# Distance to the site's neighbours and density of states near the Fermi level: results for point defects in crystals that contain zirconium

For 11 point defects in crystals that contain zirconium, we calculated distance to the site's neighbours and density of states near the Fermi level with r2SCAN in the unnamed code. The results are in the table.

```
crystal,crystal structure,defect,mean distance to neighbours (Å),DOS within 0.4 eV of the Fermi level (states/eV per atom)
ZrHfH4,Imma,"Nb-doped, cell of 24 atoms",2.001,0.267
Zr8C3N5,Cm,"B-doped, cell of 48 atoms",2.339,0.270
Zr6CN3,R3,"F-doped, cell of 30 atoms",2.402,0.474
ZrHfTi2Si8,Amm2,"As-doped, cell of 36 atoms",2.676,0.285
Sc9ZrIn2,P4/mmm,"Hf-doped, cell of 24 atoms",3.201,1.280
Zr5Ga2C3,R-3m,"Zn-doped, cell of 30 atoms",3.179,0.334
Zr5HfN6,P2/m,"O-doped, cell of 24 atoms",2.355,0.319
Zr2CN,P4/mmm,"O-doped, cell of 32 atoms",2.397,0.266
Zr3HfCN3,Pmmm,"Ti-doped, cell of 32 atoms",2.265,0.306
Zr2Ga,I4/mcm,25% Ge,2.834,0.813
ZrHfC2,R-3m,"Mo-doped, +1% biaxial strain in the (0001) plane, cell of 32 atoms",2.285,0.189
```

The density of states near the Fermi level and the distance to the site's neighbours mostly go together: a higher density of states near the Fermi level usually means a larger distance to the site's neighbours. Not all crystals follow this. Ti-doped Zr3HfCN3 has a higher density of states near the Fermi level than O-doped Zr2CN, 0.306 states/eV per atom against 0.266 states/eV per atom. Its distance to the site's neighbours, 2.265 Å, is still smaller than the 2.397 Å of O-doped Zr2CN.